Table of Young's modulus and elastic constant C13 for crystals that contain tellurium

The table lists the Young's modulus and elastic constant C13 of 14 crystals that contain tellurium, calculated with Stillinger-Weber in LAMMPS.

```json
[
  {"crystal": "Cd2Hg2Te3Se", "structure": "P3m1", "Young's modulus (GPa)": 47.70, "C13 (GPa)": 30},
  {"crystal": "Zn4CdTe2Se3", "structure": "R3m", "Young's modulus (GPa)": 72.60, "C13 (GPa)": 41},
  {"crystal": "Hg3TeS2", "structure": "P3m1", "Young's modulus (GPa)": 47.69, "C13 (GPa)": 43},
  {"crystal": "Hg2TeS", "structure": "P3m1", "Young's modulus (GPa)": 43.49, "C13 (GPa)": 39},
  {"crystal": "Zn4TeSe2S", "structure": "I-4", "Young's modulus (GPa)": 87.11, "C13 (GPa)": 58},
  {"crystal": "ZnCdTe2", "structure": "R3m", "Young's modulus (GPa)": 53.63, "C13 (GPa)": 31},
  {"crystal": "Cd6Te3Se2S", "structure": "P3m1", "Young's modulus (GPa)": 63.85, "C13 (GPa)": 29},
  {"crystal": "Cd6TeS5", "structure": "P31m", "Young's modulus (GPa)": 90.44, "C13 (GPa)": 30},
  {"crystal": "Zn4Cd4Te7Se", "structure": "P3m1", "Young's modulus (GPa)": 57.91, "C13 (GPa)": 33},
  {"crystal": "Cd2TeS", "structure": "P3m1", "Young's modulus (GPa)": 66.59, "C13 (GPa)": 30},
  {"crystal": "Zn4Hg4TeSe3S4", "structure": "P3m1", "Young's modulus (GPa)": 73.61, "C13 (GPa)": 47},
  {"crystal": "Zn2Cd2Te3Se", "structure": "P3m1", "Young's modulus (GPa)": 59.04, "C13 (GPa)": 35},
  {"crystal": "Zn3CdTe3Se", "structure": "P3m1", "Young's modulus (GPa)": 58.10, "C13 (GPa)": 37},
  {"crystal": "Zn4CdTe5", "structure": "R3m", "Young's modulus (GPa)": 53.88, "C13 (GPa)": 33}
]
```

No clear link between Young's modulus and elastic constant C13 appears here. For the 10 crystals that contain cadmium, the mean elastic constant C13 is 33 GPa, against 47 GPa for the others.